## Crystals of four elements: volume per atom, density, band gap and formation energy

Listed: volume per atom, density, band gap and formation energy of 8 crystals of four elements. All values were calculated with r2SCAN in the unnamed code.

| crystal | volume per atom (Å³) | density (g/cm³) | band gap (eV) | formation energy (eV/atom) |
|---|---|---|---|---|
| CdCu2SiSe4 (Ama2) | 22.85 | 5.3 | 0.00 | −0.348 |
| RbNaCuBr4 (I-4m2) | 36.46 | 3.2 | 0.32 | −1.219 |
| Cs2Ba2Br3Cl3 (Pmm2) | 45.90 | 3.2 | 4.85 | −2.485 |
| PdPtRu3Si5 (P4mm) | 13.09 | 9.5 | 0.00 | −0.432 |
| AlIn2BN4 (Cm) | 11.51 | 5.8 | 0.96 | −0.362 |
| NbCrW2N4 (P3m1) | 9.80 | 12.0 | 0.00 | −0.561 |
| Ba3SrCaO5 (Cm) | 18.97 | 5.4 | 2.75 | −2.832 |
| TaW3CN3 (P3m1) | 10.36 | 15.8 | 0.00 | −0.432 |

A tendency is seen for the density to be lower in crystals whose volume per atom is larger. An exception is PdPtRu3Si5: its volume per atom is larger than that of AlIn2BN4 (13.09 Å³ against 11.51 Å³), yet its density is higher (9.5 g/cm³ against 5.8 g/cm³). Density is the mean atomic mass divided by the volume per atom. For PdPtRu3Si5 the mean atomic mass is 75 u, against 40 u for AlIn2BN4, which is why PdPtRu3Si5 is the denser of the two in spite of its larger volume per atom. Of all entries, the volume per atom is largest for Cs2Ba2Br3Cl3, at 45.90 Å³, and smallest for NbCrW2N4, at 9.80 Å³. These results do not establish that every crystal listed can be made. Some have been described only on paper.